Band gap and maximum zone-centre phonon frequency without LO shift of crystals of space group P3m1

Below are the band gap and maximum zone-centre phonon frequency without LO shift of 10 crystals of space group P3m1. The calculations used r2SCAN as implemented in GPAW.

| crystal | band gap (eV) | max. phonon at Γ, no LO shift (cm⁻¹) |
|---|---|---|
| Al3SbAsP | 0.86 | 431 |
| CdHgTeSe | 0.00 | 159 |
| WSiC2 | 0.00 | 778 |
| Hg2TeSe | 0.00 | 158 |
| Pb2TeSe | 1.29 | 117 |
| CdHg2Se3 | 0.00 | 183 |
| VGe2B | 0.00 | 513 |
| MgCdHgSe3 | 0.72 | 288 |
| Zn2HgTe2Se | 0.54 | 212 |
| MgZnPI | 1.29 | 389 |

Sorting the rows by maximum zone-centre phonon frequency without LO shift leaves the band gap without any recognisable pattern. The 6 crystals that contain selenium have a mean maximum zone-centre phonon frequency without LO shift of 186 cm⁻¹, the others a mean of 528 cm⁻¹. WSiC2 has the highest maximum zone-centre phonon frequency without LO shift in the table, 778 cm⁻¹, and Pb2TeSe has the lowest maximum zone-centre phonon frequency without LO shift, 117 cm⁻¹.